I calculated the substitution energy and distance to the site's neighbours of 15 copper-doped crystals with PET-MAD-S 1.6, using UPET 0.3.1, and collected the results in the following table.

| crystal | crystal structure | defect | substitution energy (eV) | mean distance to neighbours (Å) |
|---|---|---|---|---|
| Li2ZnGe | F-43m | Cu-doped, cell of 32 atoms | −0.10 | 2.5686 |
| VIr3 | I4/mmm | Cu-doped, cell of 32 atoms | 0.62 | 2.6985 |
| MoP | WC type | Cu-doped, cell of 36 atoms | 2.12 | 2.4692 |
| CsAu | CsCl type | Cu-doped, cell of 32 atoms | 1.73 | 3.7147 |
| LiZn3 | P6_3/mmc | Cu-doped, cell of 24 atoms | 0.37 | 2.6694 |
| LiTa2AgO6 | R3 | Cu-doped, cell of 40 atoms | −0.03 | 2.0871 |
| Mg2CdAsP | P3m1 | Cu-doped, cell of 30 atoms | 0.34 | 2.4767 |
| MgHf2IN3 | P4/mmm | Cu-doped, cell of 28 atoms | 2.82 | 2.2797 |
| MgSc | CsCl type | Cu-doped, cell of 32 atoms | −0.16 | 2.9461 |
| Mg4Ag3Au | Im-3m | Cu-doped, cell of 32 atoms | 0.93 | 2.7782 |
| Ir3W | P6_3/mmc | Cu-doped, cell of 24 atoms | 1.03 | 2.7277 |
| LaAu | Cmcm | Cu-doped, −0.5% biaxial strain in the (001) plane, cell of 24 atoms | 1.46 | 3.1049 |
| TiAg | P4/nmm | Cu-doped, cell of 32 atoms | 0.30 | 2.8758 |
| Ag3Au | I4/mmm | Cu-doped, cell of 32 atoms | 0.57 | 2.8592 |
| Mg3Bi2 | P-3m1 | Cu-doped, cell of 30 atoms | 2.08 | 3.0738 |

No clear relation between substitution energy and distance to the site's neighbours could be seen in this table. The mean substitution energy was 0.08 eV for the 3 crystals that contain lithium and 1.15 eV for the remaining ones. At the top end, the substitution energy of Cu-doped MgHf2IN3 was 2.82 eV. At the bottom end was Cu-doped MgSc, with a substitution energy of −0.16 eV.

Only neutral defects were considered, with energies given relative to exchanging atoms with the pure elements.